Computed density, formation energy, density of states near the Fermi level and lattice parameter a of crystals of space group Fmm2 that contain molybdenum

The table below lists the density, formation energy, density of states near the Fermi level and lattice parameter a of 8 crystals of space group Fmm2 that contain molybdenum, calculated with PBEsol in GPAW 26.7.0.

| crystal | density (g/cm³) | formation energy (eV/atom) | DOS within 0.2 eV of the Fermi level (states/eV per atom) | a (Å) |
|---|---|---|---|---|
| TiWMoSi6 | 6.765 | -0.5249 | 0.32 | 4.5426 |
| VWMoSi6 | 7.008 | -0.5180 | 0.33 | 4.4955 |
| NbWMoSi6 | 7.279 | -0.5322 | 0.28 | 4.5545 |
| Mo3Si4Ge2 | 7.283 | -0.4629 | 0.11 | 4.5684 |
| TaWMoSi6 | 8.460 | -0.5044 | 0.27 | 4.5588 |
| Nb3Co2Mo | 9.286 | -0.1565 | 0.94 | 4.8823 |
| W2MoSi4Ge2 | 9.579 | -0.3431 | 0.11 | 4.5809 |
| Ta3Co2Mo | 14.204 | -0.2165 | 0.89 | 4.8732 |

With -0.1565 eV/atom, the formation energy of Nb3Co2Mo is the highest in this table. The formation energy of NbWMoSi6, -0.5322 eV/atom, is the lowest. As a tendency, a crystal with a larger lattice parameter a also has a higher formation energy.

One exception is NbWMoSi6, whose lattice parameter a of 4.5545 Å is larger than the 4.4955 Å of VWMoSi6, whilst its formation energy, -0.5322 eV/atom, is lower than -0.5180 eV/atom. Averaged over the 5 crystals that contain tungsten, the formation energy comes to -0.4845 eV/atom. The other crystals average -0.2786 eV/atom.

Keep in mind that these results do not show whether every crystal here can actually be made, and some are known only from calculations.